### A table of computed band gap, density and mean nearest-neighbour distance for crystals that contain oxygen

Computed values of the band gap, density and mean nearest-neighbour distance are given for 12 crystals that contain oxygen. We used PBEsol within GPAW. Unlike the other columns, the mean atomic mass comes from the formula.

```
crystal             band gap (eV)  density (g/cm³)  mean atomic mass (u)  mean nearest-neighbour distance (Å)
ZrTi3O8 (Immm)                2.0             4.59                    30                                 1.96
CaY2CrO6 (R-3)                0.0             4.88                    37                                 2.01
Zr3TiO8 (Pm-3m)               1.7             6.00                    37                                 2.14
SrCuSnO4 (I4mm)               0.0             6.33                    48                                 2.07
TaNbB2O8 (I-4m2)              3.0             6.64                    35                                 1.56
NbSbO4 (P-4m2)                0.0             6.79                    46                                 2.11
WTeO6 (P2_1/c)                1.8             6.86                    51                                 1.90
Fe2BiAsO6 (R3)                0.0             6.94                    49                                 1.92
ZrHfNb2O8 (Pmm2)              0.0             7.77                    49                                 2.15
Hf2GeSnO8 (Cmm2)              2.4             8.02                    56                                 1.98
NbFePb2O6 (P4/mmm)            0.0             8.83                    66                                 2.10
TaBiO4 (I4_1/a)               3.2             9.54                    76                                 1.97
```

A higher mean atomic mass usually goes with a higher density in this set. CaY2CrO6 and TaNbB2O8 form an exception. CaY2CrO6 leads in mean atomic mass, with 37 u against 35 u. Its density is lower nonetheless, with 4.88 g/cm³ against 6.64 g/cm³. Density is mean atomic mass over volume per atom. For CaY2CrO6, the mean atomic mass is larger than for TaNbB2O8, but the volume per atom is also larger, 12.450 Å³ against 8.831 Å³. The volume difference dominates. Hence CaY2CrO6 is the less dense crystal. The density spans from 4.59 g/cm³ for ZrTi3O8 to 9.54 g/cm³ for TaBiO4.

PBEsol usually gives band gaps that are smaller than measured.